Calculated mean nearest-neighbour distance, elastic constant C13 and maximum zone-centre phonon frequency without LO shift of crystals that contain tin

This table gives calculated values, not measured ones: the mean nearest-neighbour distance, elastic constant C13 and maximum zone-centre phonon frequency without LO shift of 11 crystals that contain tin, obtained with PBEsol in CP2K. The calculations do not produce the mean atomic mass. It comes directly from the chemical formula.

```
crystal     structure  mean atomic mass (u)  mean nearest-neighbour distance (Å)  C13 (GPa)  max. phonon at Γ, no LO shift (cm⁻¹)
GeSnTeSe       P4/mmm                  99.5                                 2.99          5                                   117
SrAlSn          P-6m2                  77.8                                 2.97         14                                   311
SrSnPCl           R3m                  68.2                                 2.84         14                                   273
GeSnTeS           R3m                  87.8                                 2.84         28                                   190
GeSnPCl           R3m                  64.4                                 2.77         35                                   233
Ge4SnTe2S3        R3m                  76.1                                 2.74         29                                   238
SiSn         P6_3/mmc                  73.4                                 2.49         25                                   445
Si3Sn           P-4m2                  50.7                                 2.45         47                                   449
Si5Sn            P3m1                  43.2                                 2.39         38                                   483
SrAlSnH          P3m1                  58.6                                 2.21         18                                  1238
SnO2           rutile                  50.2                                 2.10        117                                   691
```

Where the mean atomic mass is higher, the elastic constant C13 is mostly lower. GeSnTeS departs from this tendency: its mean atomic mass is higher than that of SrSnPCl (87.8 u against 68.2 u), yet its elastic constant C13 is higher (28 GPa against 14 GPa). GeSnTeSe marks the lower end of the elastic constant C13 values with 5 GPa, and SnO2 the upper end with 117 GPa. The mean atomic mass hardly separates Si3Sn (50.7 u) from SnO2 (50.2 u), while the elastic constant C13 does: 47 GPa against 117 GPa.